### Table of change in volume per atom and distance to the site's neighbours, indium-doped crystals

The table lists change in volume per atom and distance to the site's neighbours for 8 indium-doped crystals. All values were calculated with CHGNet 0.3.0 in the chgnet package.

```
crystal   crystal structure                      defect  change in volume (%)  mean distance to neighbours (Å)
Ga2CdTe4                I-4  In-doped, cell of 35 atoms                  −0.1                           2.8672
Ge3Sn3N8               R-3m  In-doped, cell of 28 atoms                   2.6                           2.1237
MnCd3S4               I-42m  In-doped, cell of 32 atoms                   0.2                           2.5484
ZnS             zinc blende  In-doped, cell of 32 atoms                   1.9                           2.4715
TiFe2Sn             Heusler  In-doped, cell of 32 atoms                   0.3                           2.6465
MgZnF4                 Cmmm  In-doped, cell of 24 atoms                   4.0                           2.1324
CaAl2Si2              P-3m1  In-doped, cell of 30 atoms                   1.8                           2.7560
WSiC2                   R3m  In-doped, cell of 28 atoms                   3.5                           2.1733
```

The distance to the site's neighbours is largest for In-doped Ga2CdTe4 (2.8672 Å) and smallest for In-doped Ge3Sn3N8 (2.1237 Å). A larger change in volume per atom mostly goes with a smaller distance to the site's neighbours. In-doped CaAl2Si2 and In-doped MnCd3S4 break the trend. The change in volume per atom is larger for In-doped CaAl2Si2 (1.8 %) than for In-doped MnCd3S4 (0.2 %). The distance to the site's neighbours is larger for In-doped CaAl2Si2 (2.7560 Å) than for In-doped MnCd3S4 (2.5484 Å).